## Calculated minimum direct gap and volume per atom: crystals of space group P-3m1

The minimum direct gap and volume per atom in the following table are calculated values. They were obtained with PBEsol in SIESTA 5.4.2 for 11 crystals of space group P-3m1. You do not need a calculation for the mean atomic mass: it is determined by the formula alone.

\begin{tabular}{lrrr}
\hline
crystal & minimum direct gap (eV) & volume per atom (Å³) & mean atomic mass (u) \\
\hline
Ge2SnTe3 & 0.19 & 28.2 & 108 \\
MgPb2SeS2 & 0.85 & 24.3 & 97 \\
Sr2CaSe3 & 2.96 & 28.4 & 75 \\
NaLi2LaSb2 & 0.77 & 24.0 & 70 \\
CaCd2P2 & 1.01 & 21.5 & 65 \\
SrMg2As2 & 1.53 & 24.9 & 57 \\
NaLiTa2O4 & 1.70 & 10.1 & 57 \\
Y2InN3 & 1.94 & 13.8 & 56 \\
ScInAg2O4 & 1.39 & 14.2 & 55 \\
HfAl2CdO6 & 1.68 & 11.2 & 44 \\
Ca2NCl & 2.29 & 18.7 & 32 \\
\hline
\end{tabular}

- With 28.4 Å³, the volume per atom of Sr2CaSe3 is the largest in this table. The volume per atom of NaLiTa2O4, 10.1 Å³, is the smallest.
- The volume per atom and the mean atomic mass tend to move together in this table, although not every pair of crystals follows the pattern.
- Not every pair fits. Take Ca2NCl (volume per atom 18.7 Å³, mean atomic mass 32 u) and NaLiTa2O4 (volume per atom 10.1 Å³, mean atomic mass 57 u): Ca2NCl has the larger volume per atom, yet its mean atomic mass is lower.
- The volume per atom is practically the same for Ge2SnTe3 (28.2 Å³) and for Sr2CaSe3 (28.4 Å³). Even so, the mean atomic mass of Ge2SnTe3 is 108 u and that of Sr2CaSe3 is 75 u.